**Volume per atom, density and formation energy of crystals that contain gallium from calculation**

The table below collects the calculated volume per atom, density and formation energy of 12 crystals that contain gallium, obtained with PBE+D3(BJ) in the unnamed plane-wave code.

```
crystal         structure  volume per atom (Å³)  density (g/cm³)  formation energy (eV/atom)
Ga2CdAs2             Cmmm                20.467              6.5                        0.10
GaAgSeS             P-6m2                23.371              5.1                       -0.11
Ga3Sb2P              Imm2                25.591              5.2                       -0.18
Ga3Ag3TeSe5            Cm                24.446              6.0                       -0.24
Al2Ga4Tl6Se9S3         Cm                26.969              6.1                       -0.34
VGaSe2S2            P-6m2                18.507              5.1                       -0.43
AlGaTeSe2             R3m                22.921              5.5                       -0.46
Li2Ga2TeSe3          P3m1                24.879              4.3                       -0.48
Ga5In3Te2Se2S4       P3m1                25.914              4.9                       -0.48
Ga6Se5S                Cm                23.956              4.9                       -0.59
Ga2SeS              P-3m1                23.019              4.5                       -0.64
GaS              P6_3/mmc                21.558              3.9                       -0.74
```

Broadly, the density and the formation energy move in the same direction: the higher the one, the higher the other, with some exceptions. An exception appears with Al2Ga4Tl6Se9S3 and GaAgSeS. Although Al2Ga4Tl6Se9S3 has the higher density (6.1 g/cm³ against 5.1 g/cm³), its formation energy of -0.34 eV/atom is lower than the -0.11 eV/atom of GaAgSeS.

Splitting the table, the 7 crystals that contain sulfur average -0.48 eV/atom in formation energy, and the rest -0.25 eV/atom. With 0.10 eV/atom, Ga2CdAs2 has the highest formation energy in the table, and GaS has the lowest, at -0.74 eV/atom.